Lithium-doped crystals: density of states near the Fermi level, substitution energy, change in volume per atom and distance to the site's neighbours

The values below are calculated with PBEsol in VASP and cover the density of states near the Fermi level, substitution energy, change in volume per atom and distance to the site's neighbours of 14 lithium-doped crystals.

| crystal | crystal structure | defect | DOS within 0.4 eV of the Fermi level (states/eV per atom) | substitution energy (eV) | change in volume (%) | mean distance to neighbours (Å) |
|---|---|---|---|---|---|---|
| Zn2C | rutile | Li-doped, cell of 24 atoms | 0.147 | -0.631 | -0.172 | 2.19 |
| CdO | rock salt | Li-doped, cell of 32 atoms | 0.415 | -0.213 | -1.631 | 2.34 |
| Cu3Ag2Se4 | P-43m | Li-doped, cell of 36 atoms | 0.629 | -2.418 | -1.691 | 2.34 |
| CuS | P4_2/mmc | Li-doped, cell of 32 atoms | 0.361 | -1.349 | 0.930 | 2.45 |
| GaCo3 | P6_3/mmc | Li-doped, cell of 24 atoms | 1.288 | 1.361 | -0.679 | 2.47 |
| MgHfB4 | Pmmm | Li-doped, cell of 24 atoms | 0.232 | 0.345 | -0.784 | 2.48 |
| Cu | fcc | Li-doped, cell of 27 atoms | 0.288 | -0.073 | 0.013 | 2.52 |
| Cu3Se2 | P-42_1m | Li-doped, cell of 30 atoms | 0.554 | -1.353 | 0.421 | 2.55 |
| Cu4Pd | P4_2/m | Li-doped, cell of 40 atoms | 0.315 | -0.429 | -0.040 | 2.59 |
| CdSnB4 | Pmmm | Li-doped, cell of 24 atoms | 0.253 | -1.726 | -3.253 | 2.64 |
| Zn7Mo | Fm-3m | Li-doped, cell of 32 atoms | 0.245 | -1.182 | -0.369 | 2.70 |
| Ta3Nb | Fm-3m | Li-doped, cell of 32 atoms | 1.211 | 1.486 | -0.733 | 2.79 |
| Ti6AuIr | Pm-3 | Li-doped, cell of 32 atoms | 1.244 | 3.147 | 0.132 | 2.83 |
| Mg | fcc | Li-doped, cell of 27 atoms | 0.476 | -0.058 | -0.659 | 3.15 |

No consistent trend links the change in volume per atom to the distance to the site's neighbours among the crystals listed. With 0.930 %, Li-doped CuS tops the table in change in volume per atom, and Li-doped CdSnB4 comes last with -3.253 %.

Each defect is neutral, and its energy refers to exchange of atoms with the pure elements.